### Crystals that contain gallium, computed electron mean free path at 300 K and Poisson's ratio

The table lists electron mean free path at 300 K and Poisson's ratio for 8 crystals that contain gallium, calculated with PBEsol in the unnamed code.

```
crystal      structure  electron mean free path at 300 K (nm)  Poisson's ratio
AlGaCo2        Heusler                                     40            0.290
TaGa3           I4/mmm                                     17            0.244
SrGa2Pt3        P6/mmm                                     15            0.293
AlGaAu    half-Heusler                                     14            0.375
AlGaNi2        Heusler                                     13            0.344
CaZn3Ga           I4mm                                      8            0.315
SrGa3Pt           I4mm                                      7            0.318
LaGa3Rh           I4mm                                      4            0.354
```

Of all entries, AlGaAu shows the highest Poisson's ratio (0.375) and TaGa3 the lowest (0.244). Crystals with a higher Poisson's ratio mostly have a shorter electron mean free path at 300 K. Compare AlGaAu and SrGa3Pt: Poisson's ratio is 0.375 and 0.318, electron mean free path at 300 K is 14 nm and 7 nm. So AlGaAu has the higher Poisson's ratio but the longer electron mean free path at 300 K. Similar Poisson's ratio does not mean similar electron mean free path at 300 K. AlGaCo2: 0.290, 40 nm. SrGa2Pt3: 0.293, 15 nm.